## A table of crystals that contain germanium with their formation energy, mean nearest-neighbour distance, density of states near the Fermi level and maximum atomic spin moment

The following table gives the calculated formation energy, mean nearest-neighbour distance, density of states near the Fermi level and maximum atomic spin moment for each of 7 crystals that contain germanium. All values were obtained with PBEsol in the unnamed code.

| crystal | formation energy (eV/atom) | mean nearest-neighbour distance (Å) | DOS within 0.2 eV of the Fermi level (states/eV per atom) | max. spin moment of an atom (μB) |
|---|---|---|---|---|
| TaRuGe2 (Heusler) | 0.00 | 2.6905 | 1.143 | 0.48 |
| GaFe6Ge2 (P-62m) | −0.08 | 2.4298 | 0.869 | 2.21 |
| CrFeCoGe (F-43m) | −0.11 | 2.4410 | 0.731 | 1.66 |
| ThCr2Ge2 (I4/mmm) | −0.36 | 2.6080 | 0.691 | 2.32 |
| FeCo3Si3Ge (R3) | −0.57 | 2.3019 | 0.641 | 0.39 |
| MgMnGe (P4/nmm) | −0.21 | 2.5560 | 0.551 | 1.96 |
| NbMnGe2 (P2_1) | −0.24 | 2.4901 | 0.539 | 2.23 |

In most cases, the crystals whose density of states near the Fermi level is higher are also those whose formation energy is higher. Consider, as a counterexample, ThCr2Ge2 and MgMnGe. The density of states near the Fermi level is 0.691 states/eV per atom for ThCr2Ge2 and 0.551 states/eV per atom for MgMnGe, whereas the formation energy is −0.36 eV/atom and −0.21 eV/atom, so the formation energy of ThCr2Ge2 is lower despite its higher density of states near the Fermi level. The tendency also fails for FeCo3Si3Ge compared with NbMnGe2. The density of states near the Fermi level of FeCo3Si3Ge is higher, 0.641 states/eV per atom as opposed to 0.539 states/eV per atom, yet FeCo3Si3Ge has the lower formation energy, −0.57 eV/atom as against −0.24 eV/atom.